Calculations with PBE in VASP 6.6.1 provided the volume per atom, minimum direct gap and density for the 7 crystals of space group C2 in the following table. Unlike the other columns, the mean atomic mass follows from the formula alone and was not calculated.

<table>
<tr><th>crystal</th><th>volume per atom (Å³)</th><th>minimum direct gap (eV)</th><th>mean atomic mass (u)</th><th>density (g/cm³)</th></tr>
<tr><td>TiMoBi2O8</td><td>13.5</td><td>1.90</td><td>57</td><td>7.1</td></tr>
<tr><td>ZnHg2S3</td><td>25.3</td><td>1.59</td><td>94</td><td>6.2</td></tr>
<tr><td>K2Hg3Ge2Se8</td><td>31.8</td><td>1.39</td><td>97</td><td>5.1</td></tr>
<tr><td>SiGe2SnO8</td><td>16.4</td><td>2.84</td><td>35</td><td>3.5</td></tr>
<tr><td>V2ZnO6</td><td>14.3</td><td>2.51</td><td>29</td><td>3.4</td></tr>
<tr><td>Al2Cu2SbPCl2</td><td>26.0</td><td>1.57</td><td>51</td><td>3.2</td></tr>
<tr><td>TiSi2O6</td><td>15.4</td><td>4.15</td><td>22</td><td>2.4</td></tr>
</table>

Of all entries, TiSi2O6 has the largest minimum direct gap (4.15 eV) and K2Hg3Ge2Se8 the smallest (1.39 eV). On the whole, the minimum direct gap runs against the mean atomic mass, with a higher mean atomic mass usually accompanied by a smaller minimum direct gap. Compared with Al2Cu2SbPCl2, TiMoBi2O8 has the higher mean atomic mass (57 u against 51 u), but its minimum direct gap, 1.90 eV, is larger than the 1.57 eV of Al2Cu2SbPCl2. A mean minimum direct gap of 2.85 eV holds for the 4 crystals that contain oxygen, against 1.52 eV for all others.